Summary of maximum atomic spin moments for crystals that contain iron

Listed below are 9 crystals that contain iron together with their maximum atomic spin moments. These values were obtained from PBEsol calculations in GPAW 26.7.0. The values of mean atomic mass were taken from the formulas and are not outputs of the calculations.

\begin{tabular}{lrr}
\hline
crystal & max. spin moment of an atom (μB) & mean atomic mass (u) \\
\hline
Fe4Co4N (I4/mmm) & 2.4 & 52.57 \\
FeN (rock salt) & 2.0 & 34.93 \\
Fe13Sn3 (Pm-3m) & 2.6 & 67.63 \\
MnFePb2O6 (P4/mmm) & 2.7 & 62.12 \\
Ca3FeN3 (P6\_3/m) & 1.7 & 31.16 \\
ZnFe2Ru (Heusler) & 2.5 & 69.53 \\
Fe3Co2Ni3 (Pm) & 2.5 & 57.69 \\
TlFeNiTe2 (I-4m2) & 2.1 & 114.82 \\
FeNiPt2 (Cmmm) & 2.9 & 126.17 \\
\hline
\end{tabular}

At 2.9 μB, the maximum atomic spin moment of FeNiPt2 is the largest in this set. That of Ca3FeN3, at 1.7 μB, is the smallest. In general, crystals with a higher mean atomic mass also have a larger maximum atomic spin moment, although the relation is not strict. This does not hold for TlFeNiTe2 and MnFePb2O6. The mean atomic mass is 114.82 u for TlFeNiTe2 and 62.12 u for MnFePb2O6, whereas the maximum atomic spin moment is 2.1 μB for TlFeNiTe2 and 2.7 μB for MnFePb2O6, so that the maximum atomic spin moment of TlFeNiTe2 is smaller.